Each row is one of 9 point defects in crystals that contain silver. The change in volume per atom, distance to the site's neighbours and density of states near the Fermi level come from calculations with r2SCAN. The program was GPAW.

```
crystal	crystal structure	defect	change in volume (%)	mean distance to neighbours (Å)	DOS within 0.4 eV of the Fermi level (states/eV per atom)
Ta2Al5Ag	P4/mmm	Pb-doped, cell of 32 atoms	1.060	2.903	0.37
Ag3Sb	Pmm2	16.7% Mg	1.414	3.034	0.29
Ag	fcc	12.5% Pt	-2.058	2.883	0.25
Ag2F	CdI2 type	25% Na	2.864	2.144	0.11
TiAg	P4/nmm	25% In	2.885	2.962	0.60
SrAg2	Imma	25% La	-1.016	3.551	0.49
Li2AgSn	F-43m	Au-doped, cell of 32 atoms	-0.357	2.816	0.25
AgSnSe2	R-3m	25% Ti	-1.803	2.657	0.28
CuAgSn	I4/mmm	25% Zn	-3.998	2.758	0.33
```

Crystals with a larger distance to the site's neighbours tend to have a higher density of states near the Fermi level as well. The rule is not strict. Ag3Sb with 16.7% Mg and Pb-doped Ta2Al5Ag break the pattern. With 3.034 Å against 2.903 Å, Ag3Sb with 16.7% Mg has the larger distance to the site's neighbours. Its density of states near the Fermi level of 0.29 states/eV per atom is lower than the 0.37 states/eV per atom of Pb-doped Ta2Al5Ag. SrAg2 with 25% La has the largest distance to the site's neighbours in the table, at 3.551 Å. Ag2F with 25% Na has the smallest distance to the site's neighbours, at 2.144 Å.